**Distance to the site's neighbours, density of states near the Fermi level and change in volume per atom across point defects in crystals that contain tin**

The rows hold 16 point defects in crystals that contain tin. Their distance to the site's neighbours, density of states near the Fermi level and change in volume per atom are calculated values, obtained with PBEsol in VASP.

<table>
<tr><th>crystal</th><th>crystal structure</th><th>defect</th><th>mean distance to neighbours (Å)</th><th>DOS within 0.4 eV of the Fermi level (states/eV per atom)</th><th>change in volume (%)</th></tr>
<tr><td>Ni3Sn2S2</td><td>R-3m</td><td>25% As</td><td>2.72</td><td>0.466</td><td>-2.051</td></tr>
<tr><td>Sn5C3</td><td>P-43m</td><td>16.7% Si</td><td>2.58</td><td>0.282</td><td>6.459</td></tr>
<tr><td>SiGe2Sn3</td><td>P3m1</td><td>25% P</td><td>2.59</td><td>0.186</td><td>-0.219</td></tr>
<tr><td>GeSnSb2</td><td>R3m</td><td>12.5% Se</td><td>2.77</td><td>0.344</td><td>-1.448</td></tr>
<tr><td>Ti5Sn3</td><td>P6_3/mcm</td><td>Bi-doped, cell of 32 atoms</td><td>2.94</td><td>0.953</td><td>0.533</td></tr>
<tr><td>SiGeSn</td><td>P3m1</td><td>Sb-doped, cell of 24 atoms</td><td>2.62</td><td>0.209</td><td>0.305</td></tr>
<tr><td>SnC</td><td>Pnnm</td><td>25% As</td><td>2.10</td><td>0.256</td><td>-4.199</td></tr>
<tr><td>CdSnB4</td><td>Pmmm</td><td>12.5% As</td><td>2.69</td><td>0.271</td><td>0.245</td></tr>
<tr><td>Si2GeSn2</td><td>Imm2</td><td>25% In</td><td>2.73</td><td>0.190</td><td>5.674</td></tr>
<tr><td>Li4InAgSn2</td><td>R-3m</td><td>Hg-doped, cell of 32 atoms</td><td>2.84</td><td>0.278</td><td>1.084</td></tr>
<tr><td>LaCu2Sn2</td><td>P4/nmm</td><td>12.5% Sb</td><td>2.58</td><td>0.320</td><td>-0.097</td></tr>
<tr><td>Cu3Sn</td><td>P6_3/mmc</td><td>5.56% Pt</td><td>2.73</td><td>0.284</td><td>1.098</td></tr>
<tr><td>Ge7SnC4</td><td>P3m1</td><td>25% P</td><td>2.39</td><td>0.276</td><td>11.048</td></tr>
<tr><td>Sn4As3P</td><td>Pm-3m</td><td>Sb-doped, cell of 32 atoms</td><td>2.93</td><td>0.357</td><td>1.407</td></tr>
<tr><td>GeSnPb2</td><td>R3m</td><td>14.3% Sb</td><td>2.98</td><td>0.230</td><td>1.829</td></tr>
<tr><td>LiMgPtSn</td><td>F-43m</td><td>Ti-doped, cell of 32 atoms</td><td>2.73</td><td>0.261</td><td>-0.543</td></tr>
</table>

- Distance to the site's neighbours and change in volume per atom show no clear relation in this table.
- Compare Sn5C3 with 16.7% Si (distance to the site's neighbours 2.58 Å, change in volume per atom 6.459 %) with SiGe2Sn3 with 25% P (distance to the site's neighbours 2.59 Å, change in volume per atom -0.219 %). The distance to the site's neighbours is nearly equal, the change in volume per atom is not.
- Of the crystals, 3 contain carbon. Their mean change in volume per atom is 4.436 %, against 0.601 % for the others.
- Ge7SnC4 with 25% P has the largest change in volume per atom in the table, 11.048 %. SnC with 25% As has the smallest change in volume per atom, -4.199 %.